Table of defect formation energy and gap between filled and empty levels: point defects in crystals that contain gallium

For this sheet I ran rVV10 calculations in the unnamed code on 8 point defects in crystals that contain gallium. The table gives the resulting defect formation energy and gap between filled and empty levels.

```
crystal        crystal structure                                                                               defect  defect formation energy (eV)  gap between filled and empty levels (eV)
AlGa2Te3                    C2/m                                                    Xe interstitial, cell of 37 atoms                          3.36                                      0.28
AlGa7Se5S3                  P3m1                                           Se vacancy (site 1 of 5), cell of 47 atoms                          3.13                                      0.56
GaIn3Se4                      Cm  Se vacancy (site 1 of 4), +1% biaxial strain in the (10-10) plane, cell of 31 atoms                          2.52                                      0.09
GaIn3Se3S                   P3m1                                                         Ga vacancy, cell of 31 atoms                          2.24                                      0.00
Ga4TeSe3                    P3m1                                                  Ga-on-Te antisite, cell of 32 atoms                          1.85                                      0.00
Li3AlGa2Se3S3                 Cm                                                    Al interstitial, cell of 37 atoms                          0.40                                      0.00
Ga8Se5S3                    P3m1                                     Se-on-S antisite (site 1 of 3), cell of 48 atoms                          0.31                                      0.50
GaInSeS                    P-6m2                                                  In-on-Ga antisite, cell of 32 atoms                          0.27                                      0.31
```

The defect formation energy is highest for the Xe interstitial in AlGa2Te3, with 3.36 eV, and lowest for the In-on-Ga antisite in GaInSeS, with 0.27 eV. Sorting the crystals by gap between filled and empty levels does not bring their defect formation energy into any recognisable order. The defects are neutral, and their energies are for atoms exchanged with the pure elements.